Here are 10 point defects in crystals that contain phosphorus, with their defect formation energy, maximum atomic spin moment and maximum shift of a host atom as calculated with PBEsol using the unnamed plane-wave code.

| crystal | crystal structure | defect | defect formation energy (eV) | max. spin moment of an atom (μB) | max. shift of a host atom (Å) |
|---|---|---|---|---|---|
| Li6PBrO5 | F-43m | Br vacancy, cell of 51 atoms | 4.319 | 0.0 | 0.01 |
| AlP | zinc blende | P vacancy, cell of 53 atoms | 4.163 | 0.0 | 0.17 |
| Al5As2P3 | I-4m2 | As vacancy, cell of 49 atoms | 3.618 | 0.0 | 0.41 |
| Al2In2AsP3 | Cm | As vacancy, +0.5% biaxial strain in the (001) plane, cell of 31 atoms | 3.305 | 0.1 | 0.68 |
| Na2PS3 | C2/m | P interstitial, cell of 37 atoms | 3.435 | 0.4 | 0.16 |
| FeP | Pnma | C interstitial, cell of 33 atoms | 3.785 | 0.6 | 0.42 |
| MnP | Pnma | Mn vacancy, cell of 31 atoms | 0.455 | 1.4 | 0.12 |
| Co3Ni3As4P2 | Cm | Co-on-P antisite (next to 3 Co and 2 Ni), cell of 24 atoms | 2.357 | 1.7 | 0.33 |
| Cr5P4I4 | P3m1 | I-on-Cr antisite (site 3 of 3), cell of 26 atoms | 2.884 | 2.9 | 0.82 |
| CaFeP2O7 | P-1 | O interstitial, cell of 45 atoms | -0.343 | 3.6 | 0.73 |

For maximum atomic spin moment, the 3 crystals that contain aluminium average 0.0 μB, against 1.5 μB for the others. Where the maximum atomic spin moment is larger, the defect formation energy is mostly lower. The C interstitial in FeP and the As vacancy in Al2In2AsP3 go against this tendency. The C interstitial in FeP has the larger maximum atomic spin moment (0.6 μB against 0.1 μB), yet its defect formation energy is higher than that of the As vacancy in Al2In2AsP3: 3.785 eV compared with 3.305 eV. All defects here are neutral, and their energies refer to atoms exchanged with the pure elements.